## Results for crystals that contain chlorine: minimum direct gaps

The following table holds minimum direct gaps of 16 crystals that contain chlorine, as computed with r2SCAN+rVV10 in VASP 6.6.1. We take structures that were relaxed beforehand with PBEsol, not with the method of these calculations. The mean atomic mass is not a calculated result. It follows directly from the formula.

| crystal | structure | mean atomic mass (u) | minimum direct gap (eV) |
|---|---|---|---|
| Li4BrCl3 | C2/m | 26.75 | 6.46 |
| Mg2PCl | P-6m2 | 28.76 | 1.64 |
| Ca3PCl3 | Pm-3m | 36.79 | 2.08 |
| Na3LiICl3 | R3m | 38.65 | 3.48 |
| K2BrCl | P4/mmm | 48.39 | 5.20 |
| Rb3Ca2Cl7 | I4/mmm | 48.73 | 5.78 |
| CuCl | I4_1/amd | 49.50 | 1.67 |
| Na2TeBr3Cl3 | R3m | 57.74 | 2.61 |
| Cs2TiCl6 | Fm-3m | 58.49 | 2.59 |
| Ca2SbCl | P3m1 | 59.34 | 1.66 |
| K2CdHgCl6 | P4/mmm | 60.39 | 2.20 |
| Cs2HfCl6 | Fm-3m | 73.00 | 4.66 |
| BaSnPCl | R3m | 80.62 | 1.26 |
| PbClF | P4/nmm | 87.22 | 3.92 |
| Ba10Br4N5Cl | R-3m | 89.92 | 1.18 |
| Cs2BrCl | P4/mmm | 95.29 | 5.37 |

The minimum direct gap spans from 1.18 eV for Ba10Br4N5Cl to 6.46 eV for Li4BrCl3. Comparing the mean atomic mass with the minimum direct gap across the table reveals no clear pattern. Rb3Ca2Cl7 and CuCl have nearly the same mean atomic mass (48.73 u and 49.50 u), but their minimum direct gap differs clearly: 5.78 eV against 1.67 eV.